# Calculated mean nearest-neighbour distance, surface energy and electron affinity of films that contain oxygen

The values below are mean nearest-neighbour distance, surface energy and electron affinity of 10 films that contain oxygen, computed with PBE as implemented in the unnamed code.

| crystal | crystal structure | film | mean nearest-neighbour distance (Å) | surface energy (J/m²) | electron affinity (eV) |
|---|---|---|---|---|---|
| CaO(110) | rock salt | 10.2 Å | 2.2904 | 1.453 | 1.4 |
| HfO2(100) | P4_2/nmc | 10.8 Å | 2.0373 | 0.919 | 2.0 |
| LiTaO3(11-20) | R3c | 7.8 Å | 1.9061 | 1.254 | 3.9 |
| HfTiO4(010) | P2/c | 11.2 Å | 1.8924 | 0.874 | 4.4 |
| NbAlO4(100) | C2/m | 17.5 Å | 1.8714 | 1.374 | 4.4 |
| Ni2O3(0001) | R-3c | 8.8 Å | 1.8691 | 0.711 | 5.2 |
| Al2O3(100) | Pbcn | 14.2 Å | 1.8540 | 1.293 | 2.1 |
| AlGaO3(11-20) | R-3 | 4.9 Å | 1.8452 | 1.481 | 4.7 |
| TiO2(001) | P2_1/c | 5.0 Å | 1.8149 | 0.494 | 4.6 |
| LuVO4(110) | I4_1/amd | 7.5 Å | 1.8071 | 0.746 | 4.9 |

The electron affinity generally runs against the mean nearest-neighbour distance: a larger mean nearest-neighbour distance mostly comes with a smaller electron affinity. The tendency does not hold for Ni2O3(0001) and TiO2(001). With 1.8691 Å against 1.8149 Å, Ni2O3(0001) leads in mean nearest-neighbour distance, while its electron affinity of 5.2 eV is larger than the 4.6 eV of TiO2(001). The electron affinity ranges from 1.4 eV for CaO(110) to 5.2 eV for Ni2O3(0001).